Crystals of space group R-3m that contain selenium, with calculated density, formation energy, volume per atom and band gap

Each row of the table is one of 8 crystals of space group R-3m that contain selenium, and the columns give its density, formation energy, volume per atom and band gap. The numbers were calculated in VASP 6.6.1 with PBE.

\begin{tabular}{lrrrr}
\hline
crystal & density (g/cm³) & formation energy (eV/atom) & volume per atom (Å³) & band gap (eV) \\
\hline
Pb4Te3Se & 7.879 & -0.4475 & 33.999 & 0.71 \\
Eu2SeS & 6.489 & -2.1077 & 26.548 & 0.00 \\
EuZnSe2 & 6.443 & -1.1306 & 24.181 & 0.00 \\
Zr3HfSe8 & 6.295 & -1.0028 & 23.829 & 0.00 \\
Sn4Te3Se & 6.162 & -0.3203 & 31.548 & 0.00 \\
Cs2CdSe2O6 & 4.823 & -1.2797 & 19.786 & 3.44 \\
Rb2CdSe2O6 & 4.466 & -1.2850 & 18.160 & 3.50 \\
K2CdSe2O6 & 3.922 & -1.2885 & 17.110 & 3.53 \\
\hline
\end{tabular}

The band gap decreases steadily as one element moves down its group of the periodic table: K2CdSe2O6 3.53 eV, Rb2CdSe2O6 3.50 eV, Cs2CdSe2O6 3.44 eV. As a rule, the band gap is smaller where the volume per atom is larger. This is a tendency, not a strict law. Pb4Te3Se and EuZnSe2 are an example where the tendency fails: the volume per atom of Pb4Te3Se is larger (33.999 Å³ against 24.181 Å³), and still its band gap, 0.71 eV, is larger than the 0.00 eV found for EuZnSe2. On average, the band gap is 3.49 eV for the 3 crystals that contain cadmium, and 0.14 eV for the rest.